### Density of states near the Fermi level and work function computed for a set of films with (11-20) faces

Each of the 10 films with (11-20) faces in the table was calculated with revPBE in VASP, and the table gives the resulting density of states near the Fermi level and work function. Structural relaxation was carried out in advance with PBEsol, and the values were calculated for those structures.

```json
[
  {"crystal": "SrZnGaPt(11-20)", "crystal structure": "R3m", "film": "10.9 Å", "DOS within 0.2 eV of the Fermi level (states/eV per atom)": 0.547, "work function (eV)": 3.430},
  {"crystal": "YAl2Ge2(11-20)", "crystal structure": "P-3m1", "film": "8.5 Å", "DOS within 0.2 eV of the Fermi level (states/eV per atom)": 0.589, "work function (eV)": 3.874},
  {"crystal": "NbN(11-20)", "crystal structure": "WC type", "film": "10.3 Å", "DOS within 0.2 eV of the Fermi level (states/eV per atom)": 0.450, "work function (eV)": 3.915},
  {"crystal": "VGaC2(11-20)", "crystal structure": "P3m1", "film": "8.4 Å", "DOS within 0.2 eV of the Fermi level (states/eV per atom)": 0.369, "work function (eV)": 3.947},
  {"crystal": "TaN(11-20)", "crystal structure": "WC type", "film": "5.9 Å", "DOS within 0.2 eV of the Fermi level (states/eV per atom)": 0.560, "work function (eV)": 4.261},
  {"crystal": "AlCoRh(11-20)", "crystal structure": "P3m1", "film": "5.4 Å", "DOS within 0.2 eV of the Fermi level (states/eV per atom)": 1.235, "work function (eV)": 4.345},
  {"crystal": "Ge2As3P5(11-20)", "crystal structure": "–", "film": "9 Å, Ge at the surface", "DOS within 0.2 eV of the Fermi level (states/eV per atom)": 0.543, "work function (eV)": 4.646},
  {"crystal": "PdPtTe2(11-20)", "crystal structure": "R3m", "film": "8.0 Å", "DOS within 0.2 eV of the Fermi level (states/eV per atom)": 0.680, "work function (eV)": 4.674},
  {"crystal": "PtTe2(11-20)", "crystal structure": "CdI2 type", "film": "10.1 Å", "DOS within 0.2 eV of the Fermi level (states/eV per atom)": 0.466, "work function (eV)": 4.681},
  {"crystal": "Si2GeC(11-20)", "crystal structure": "R3m", "film": "5.3 Å", "DOS within 0.2 eV of the Fermi level (states/eV per atom)": 0.464, "work function (eV)": 4.890}
]
```

The density of states near the Fermi level and the work function vary largely independently of one another across the table. In density of states near the Fermi level, the table spans from VGaC2(11-20), at 0.369 states/eV per atom, up to AlCoRh(11-20), at 1.235 states/eV per atom.